Computed outward shift of the neighbours and maximum shift of a host atom of oxygen vacancies

For 11 oxygen vacancies, the outward shift of the neighbours and maximum shift of a host atom given here were computed at the PBE level using VASP.

| crystal | crystal structure | defect | mean outward shift of neighbours (Å) | max. shift of a host atom (Å) |
|---|---|---|---|---|
| BaTiO3 | P4mm | O vacancy (next to 2 Ti), cell of 29 atoms | 0.1 | 0.120 |
| Zr2HfSiO8 | I-4 | O vacancy (3-fold site), cell of 23 atoms | −0.1 | 0.131 |
| Li3PO4 | Pmn2_1 | O vacancy (site 1 of 3), cell of 31 atoms | −0.2 | 0.169 |
| Ba2TeO | C2/m | O vacancy, +0.75% biaxial strain in the (11-20) plane, cell of 35 atoms | 0.2 | 0.264 |
| Mg3Zn5O8 | Imm2 | O vacancy (site 4 of 4), cell of 31 atoms | −0.1 | 0.313 |
| CrBiO3 | R32 | O vacancy (6-fold site), cell of 29 atoms | −0.1 | 0.313 |
| KLiTa2O6 | Pmm2 | O vacancy (next to 2 Li and 2 Ta), cell of 29 atoms | 0.1 | 0.319 |
| TiSi2O6 | C222 | O vacancy (next to 2 Si), cell of 35 atoms | −0.3 | 0.340 |
| Mg2AlGa3O8 | Cm | O vacancy (site 6 of 6), cell of 27 atoms | 0.0 | 0.343 |
| Mg2ZnO3 | C2/m | O vacancy (site 1 of 2), cell of 35 atoms | 0.0 | 0.423 |
| NbVO5 | Cc | O vacancy (site 1 of 5), cell of 27 atoms | 0.5 | 0.496 |

The largest outward shift of the neighbours in the table belongs to the O vacancy in NbVO5 (0.5 Å), and the smallest to the O vacancy in TiSi2O6 (−0.3 Å). No clear relation between the outward shift of the neighbours and the maximum shift of a host atom is apparent in this table.